Results of a calculation of band gap and formation energy for crystals of space group Pc that contain oxygen

In a series of GPAW 26.7.0 calculations with PBE, the band gap and formation energy were determined for 12 crystals of space group Pc that contain oxygen, and the table summarizes the outcome. The column giving the mean atomic mass is determined by the formula of each crystal rather than by the calculations.

| crystal | mean atomic mass (u) | band gap (eV) | formation energy (eV/atom) |
|---|---|---|---|
| ReMoN2O2 | 57.0 | 0.000 | −0.75 |
| WPbO5 | 67.3 | 0.294 | −1.50 |
| ZrWN2O2 | 55.8 | 1.065 | −1.69 |
| WSnO5 | 54.6 | 0.763 | −1.78 |
| HfWO4 | 71.1 | 0.000 | −2.47 |
| ZrGeO4 | 38.0 | 3.420 | −2.49 |
| ZrSnO4 | 45.7 | 2.841 | −2.51 |
| HfWO5 | 63.2 | 0.926 | −2.60 |
| Hf2SiSnO8 | 52.6 | 2.837 | −2.66 |
| HfVO4 | 48.9 | 0.000 | −2.82 |
| HfNbO4 | 55.9 | 0.000 | −2.95 |
| ZrTiO4 | 33.8 | 2.877 | −3.22 |

The band gap and the mean atomic mass broadly move in opposite directions, so that crystals whose band gap is larger usually have a lower mean atomic mass. An exception to the trend appears when HfWO5 is compared with HfVO4. The band gap of HfWO5, 0.926 eV, is larger than that of HfVO4, 0.000 eV, and still its mean atomic mass is higher, 63.2 u against 48.9 u. Hf2SiSnO8 and ZrTiO4 have nearly the same band gap, 2.837 eV and 2.877 eV, but clearly different values of mean atomic mass, namely 52.6 u and 33.8 u.

Measured band gaps are usually larger than those calculated with PBE.